Calculated electron affinity, minimum direct gap, energy above the bulk and ionisation energy for sheets that contain silicon

Calculated data: electron affinity, minimum direct gap, energy above the bulk and ionisation energy of 7 sheets that contain silicon. Method: r2SCAN+D3(BJ). Program: VASP 6.6.1.

| crystal | form | electron affinity (eV) | minimum direct gap (eV) | energy above the bulk (J/m²) | ionisation energy (eV) |
|---|---|---|---|---|---|
| SiH | 5 layers | 3.00 | 2.4 | 0.18 | 5.291 |
| ScSiTe3 | single layer | 4.71 | 1.3 | 0.28 | 5.629 |
| InSiTe3 | 2 layers | 4.49 | 1.0 | 0.29 | 5.409 |
| SiP | single layer | 3.88 | 2.2 | 0.30 | 6.039 |
| ScSiSe3 | single layer | 4.86 | 1.7 | 0.30 | 6.495 |
| SiS2 | 4 layers | 3.90 | 2.4 | 0.31 | 5.852 |
| SiP2 | single layer | 4.14 | 1.7 | 0.33 | 5.876 |

Ionisation energy and energy above the bulk tend to rise together. Where the ionisation energy is higher, the energy above the bulk is mostly higher. ScSiSe3 goes against this: its ionisation energy is higher than that of SiP2 (6.495 eV against 5.876 eV), yet its energy above the bulk is lower (0.30 J/m² against 0.33 J/m²). Ionisation energy ranges from 5.291 eV for SiH to 6.495 eV for ScSiSe3.